## Table: work function and density of states near the Fermi level of films that contain silicon

The table lists work function and density of states near the Fermi level for 13 films that contain silicon, calculated with PBEsol in SIESTA 5.4.2. Geometries come from an earlier relaxation with LDA.

| crystal | crystal structure | film | work function (eV) | DOS within 0.2 eV of the Fermi level (states/eV per atom) |
|---|---|---|---|---|
| TiSi(100) | Pnma | 9.6 Å | 2.69 | 0.526 |
| Si2Ge2SnC(100) | Imm2 | 5.6 Å | 4.78 | 0.299 |
| Co2NiSi6(11-20) | P-3m1 | 7.5 Å | 4.91 | 0.515 |
| TiMoSi4(110) | F222 | 8.0 Å | 4.13 | 0.494 |
| NbSiC2(10-10) | P6_3mc | 5.5 Å | 3.55 | 0.475 |
| Pd2Si(10-10) | P-62m | 16.7 Å | 4.69 | 0.213 |
| Ni2PdPtSi2(11-20) | P3m1 | 7.7 Å | 4.79 | 0.511 |
| SiGe2C(11-20) | R3m | 5.3 Å | 4.78 | 0.388 |
| NiSi(100) | Pnma | 10.1 Å | 4.74 | 0.422 |
| ZrTiSi4(010) | Pmmn | 5.4 Å | 4.25 | 0.480 |
| Ni2SiGe(010) | Pmc2_1 | 16.8 Å | 4.19 | 0.426 |
| ScCoSi(010) | Pnma | 7.9 Å | 3.94 | 0.854 |
| SrCuAgSi(11-20) | R3m | 4.2 Å | 3.20 | 0.277 |

- No clear link between the density of states near the Fermi level and the work function is visible here.
- The mean work function is 3.69 eV among the 3 crystals that contain titanium and 4.36 eV among the rest.
- The work function is largest for Co2NiSi6(11-20) and smallest for TiSi(100), at 4.91 eV and 2.69 eV.